For 12 crystals of two elements, the table lists formation energy, volume per atom and Fermi velocity as calculated at the PBEsol level in Quantum ESPRESSO. The mean atomic mass is not a calculated result but follows directly from the formula.

| crystal | structure | mean atomic mass (u) | formation energy (eV/atom) | volume per atom (Å³) | mean Fermi velocity (×10⁵ m/s) |
|---|---|---|---|---|---|
| Co2Ni | CdI2 type | 58.9 | 0.00 | 10.360 | 3.399 |
| Co3Pd | Fm-3m | 70.8 | 0.21 | 11.795 | 2.684 |
| CoSi2 | fluorite | 38.4 | -0.58 | 12.477 | 7.621 |
| NiRh3 | P-6m2 | 91.9 | 0.08 | 12.904 | 2.788 |
| CoIr2 | CdI2 type | 147.8 | 0.04 | 13.007 | 4.629 |
| TiPd3 | I4/mmm | 91.8 | -0.64 | 14.563 | 3.455 |
| AuPd3 | Cu3Au type | 129.1 | -0.05 | 15.157 | 2.970 |
| Al2Cu | antifluorite | 39.2 | -0.19 | 15.580 | 11.380 |
| AuPt | R-3m | 196.0 | 0.03 | 15.878 | 6.560 |
| Al2Rh | antifluorite | 52.3 | -0.65 | 16.415 | 8.069 |
| SnSb | CsCl type | 120.2 | 0.06 | 26.025 | 13.160 |
| CaMg2 | I4/mmm | 29.6 | -0.06 | 27.489 | 6.591 |

Of all entries, SnSb shows the highest Fermi velocity (13.160 ×10⁵ m/s) and Co3Pd the lowest (2.684 ×10⁵ m/s). Crystals with a higher Fermi velocity mostly have a larger volume per atom as well. CoSi2 goes against this. Its Fermi velocity is higher than that of AuPd3 (7.621 ×10⁵ m/s against 2.970 ×10⁵ m/s), yet its volume per atom is smaller (12.477 Å³ against 15.157 Å³). Another case I noted: the Fermi velocity of Al2Cu is higher than that of CaMg2 (11.380 ×10⁵ m/s and 6.591 ×10⁵ m/s), while its volume per atom, at 15.580 Å³, is smaller than the 27.489 Å³ I obtained for CaMg2. Averaged over the 3 crystals that contain palladium, the Fermi velocity is 3.036 ×10⁵ m/s. For the rest it is 7.133 ×10⁵ m/s. With Fermi velocity values of 6.560 ×10⁵ m/s and 6.591 ×10⁵ m/s, AuPt and CaMg2 are almost equal in this respect, yet their volume per atom differs clearly: 15.878 Å³ against 27.489 Å³.